**Crystals of space group R32: band gap and lattice parameter a**

The table lists band gap and lattice parameter a for 13 crystals of space group R32. All values are calculated with vdW-DF-cx in SIESTA.

```
crystal    band gap (eV)   a (Å)
Au5Sn                0.0  5.1091
Si5Sn                0.0  6.0372
In5Sn                0.0  5.7633
Ag5Sn                0.0  5.1104
LaYAl2Se6            0.7  7.1055
LaYAl2S6             1.3  6.7151
Sc2H3Br3             1.8  6.1535
AlInO3               2.2  5.2516
YInO3                2.4  5.6645
AlGaO3               3.8  4.9419
LuYO3                4.2  5.7166
YScO3                4.4  5.5776
LaYAl2O6             4.4  5.3359
```

Of all entries, LaYAl2Se6 has the largest lattice parameter a and AlGaO3 the smallest lattice parameter a, with 7.1055 Å and 4.9419 Å. In this table, lattice parameter a does not follow band gap in any clear way. Averaged over the 3 crystals that contain lanthanum, lattice parameter a is 6.3855 Å. The remaining crystals average 5.5326 Å.